This table gives the minimum direct gaps of 9 crystals that contain oxygen, as obtained from r2SCAN calculations carried out in VASP. The crystal structures used here had been relaxed beforehand with LDA. The mean atomic mass is given for reference. It depends only on the formula and was not computed.

```
crystal             minimum direct gap (eV)  mean atomic mass (u)
MgZnO2 (R-3m)                           3.9                    30
HfTiO4 (Pc)                             3.5                    48
Sr2HfTiO6 (Amm2)                        3.3                    50
Sr3Ti2PbO9 (P-3m1)                      3.3                    47
Sr2TiSnO6 (P4/mmm)                      2.8                    44
ScNbO4 (P-4m2)                          2.7                    34
AgBiO2 (R-3m)                           2.4                    87
AgTcO4 (I4_1/a)                         1.5                    45
Al4GaCuO8 (F-43m)                       0.3                    26
```

No clear trend links the mean atomic mass to the minimum direct gap in this table. The minimum direct gap is largest for MgZnO2 (3.9 eV) and smallest for Al4GaCuO8 (0.3 eV).